Point defects in crystals that contain zinc: maximum shift of a host atom and outward shift of the neighbours

The table lists the maximum shift of a host atom and outward shift of the neighbours of 7 point defects in crystals that contain zinc, calculated with MACE-MPA-0 in MACE 0.3.16.

```json
[
  {"crystal": "ZnO", "crystal structure": "rock salt", "defect": "O vacancy, cell of 31 atoms", "max. shift of a host atom (Å)": 0.04, "mean outward shift of neighbours (Å)": -0.04},
  {"crystal": "Zn2TeSe", "crystal structure": "P3m1", "defect": "Zn vacancy (next to 1 Se and 3 Te), +3% biaxial strain in the (0001) plane, cell of 35 atoms", "max. shift of a host atom (Å)": 0.19, "mean outward shift of neighbours (Å)": -0.16},
  {"crystal": "Mg3Zn5O8", "crystal structure": "P3m1", "defect": "O vacancy (site 7 of 8), cell of 47 atoms", "max. shift of a host atom (Å)": 0.33, "mean outward shift of neighbours (Å)": -0.26},
  {"crystal": "ZnCdO2", "crystal structure": "P-4m2", "defect": "O vacancy, −2.4% biaxial strain in the (001) plane, cell of 31 atoms", "max. shift of a host atom (Å)": 0.34, "mean outward shift of neighbours (Å)": -0.06},
  {"crystal": "ZnCd3Te2Se2", "crystal structure": "P3m1", "defect": "Cd-on-Se antisite (next to 3 Cd and 1 Zn), cell of 32 atoms", "max. shift of a host atom (Å)": 0.39, "mean outward shift of neighbours (Å)": 0.16},
  {"crystal": "MgZn3O4", "crystal structure": "P3m1", "defect": "Zn vacancy (site 2 of 3), cell of 31 atoms", "max. shift of a host atom (Å)": 0.43, "mean outward shift of neighbours (Å)": 0.17},
  {"crystal": "MgZn2O3", "crystal structure": "P3m1", "defect": "Zn vacancy (site 2 of 4), cell of 35 atoms", "max. shift of a host atom (Å)": 0.48, "mean outward shift of neighbours (Å)": 0.24}
]
```

Of all crystals listed, the Zn vacancy in MgZn2O3 has the largest outward shift of the neighbours (0.24 Å), while the O vacancy in Mg3Zn5O8 has the smallest outward shift of the neighbours (-0.26 Å). Crystals with a larger outward shift of the neighbours tend to have a larger maximum shift of a host atom as well. The O vacancy in ZnO and the O vacancy in Mg3Zn5O8 run against this tendency. The O vacancy in ZnO has the larger outward shift of the neighbours of the two (-0.04 Å against -0.26 Å), yet its maximum shift of a host atom is smaller (0.04 Å against 0.33 Å).